This section records the minimum direct gap and electron affinity calculated for 7 single layers. All values came from LAK calculations carried out in VASP 6.6.1.

| crystal | minimum direct gap (eV) | electron affinity (eV) |
|---|---|---|
| AlSe | 3.1 | 3.3 |
| GaN | 2.8 | 3.0 |
| AgF | 2.1 | 4.8 |
| AlS | 3.6 | 3.3 |
| AlTe | 2.2 | 3.1 |
| LiBrO4 | 4.6 | 4.5 |
| GaS | 3.1 | 3.5 |

Across these crystals, the minimum direct gap varied without any evident pattern with respect to the electron affinity. For the 3 crystals in the table that contain aluminium, the electron affinity averaged 3.2 eV. The remaining crystals averaged 4.0 eV.